The table contains 10 crystals that contain gallium together with their band gap and effective electron mass, which were calculated with WC in Quantum ESPRESSO. Before these calculations, all structures had been relaxed with PBEsol. The mean atomic mass followed from the formula and was therefore not one of the calculated results.

| crystal | mean atomic mass (u) | band gap (eV) | electron mass (mₑ) |
|---|---|---|---|
| Al5GaN6 (P3m1) | 24.1 | 3.361 | 0.288 |
| GaBN2 (P3m1) | 27.1 | 3.307 | 0.376 |
| ScGaO3 (R3m) | 32.5 | 2.051 | 0.277 |
| AlGa2InO6 (R3) | 37.7 | 2.588 | 0.248 |
| YGaO3 (P3m1) | 41.3 | 1.373 | 0.271 |
| GaInCu2O4 (P-3m1) | 47.0 | 0.422 | 0.474 |
| GaP (zinc blende) | 50.3 | 1.427 | 0.306 |
| Ga2AsP (P-4m2) | 61.3 | 0.987 | 0.063 |
| NaGaSe2 (I-42d) | 62.7 | 1.682 | 0.201 |
| Al3GaSb4 (I-42m) | 79.7 | 0.767 | 0.141 |

Al5GaN6 had the largest band gap of all the crystals, 3.361 eV, whereas the band gap of GaInCu2O4 was the smallest, 0.422 eV. When the crystals were compared, those with a larger band gap mostly had a lower mean atomic mass. This did not hold for NaGaSe2 and GaInCu2O4. The band gap of NaGaSe2 was larger, 1.682 eV against 0.422 eV, yet its mean atomic mass was higher, 62.7 u against 47.0 u.